**Calculated minimum direct gap and electron affinity for films with (11-20) faces**

None of the numbers in this table were measured. They are the minimum direct gap and electron affinity of 13 films with (11-20) faces, computed with PBE in PySCF. Before these calculations, each structure was relaxed with another method, PBEsol.

| crystal | crystal structure | film | minimum direct gap (eV) | electron affinity (eV) |
|---|---|---|---|---|
| SnGeSiC(11-20) | P3m1 | 7.4 Å | 0.335 | 4.31 |
| AlInAs2(11-20) | R3m | 6.2 Å | 0.544 | 4.64 |
| AlInP2(11-20) | R3m | 6.0 Å | 0.607 | 4.96 |
| GeSnTeSe(11-20) | R3m | 4.2 Å | 0.932 | 3.82 |
| AlIn2Sb2As(11-20) | P3m1 | 8.9 Å | 0.984 | 3.82 |
| In3As2P(11-20) | P3m1 | 8.5 Å | 1.043 | 3.88 |
| Pb2TeS(11-20) | P3m1 | 4.3 Å | 1.249 | 3.64 |
| CdHgSeS(11-20) | – | 8 Å, Se at the surface | 1.452 | 4.17 |
| CdHgS2(11-20) | – | 8 Å, S at the surface | 1.474 | 4.33 |
| AlInSbP(11-20) | R3m | 4.2 Å | 1.714 | 3.63 |
| HgCdSe2(11-20) | P3m1 | 4.3 Å | 1.960 | 3.62 |
| Cd2PCl(11-20) | P3m1 | 4.3 Å | 2.444 | 3.62 |
| Al2CO(11-20) | P-6m2 | 5.2 Å | 2.549 | 2.77 |

The largest minimum direct gap belongs to Al2CO(11-20) (2.549 eV), while SnGeSiC(11-20) has the smallest (0.335 eV). There is a general tendency in the table for a larger electron affinity to go along with a smaller minimum direct gap. Compare CdHgS2(11-20) and GeSnTeSe(11-20): the electron affinity is larger for CdHgS2(11-20) (4.33 eV, against 3.82 eV), while the minimum direct gap is larger (1.474 eV, against 0.932 eV). SnGeSiC(11-20) and CdHgS2(11-20) are a near match in electron affinity (4.31 eV and 4.33 eV) but not in minimum direct gap, which is 0.335 eV for SnGeSiC(11-20) and 1.474 eV for CdHgS2(11-20).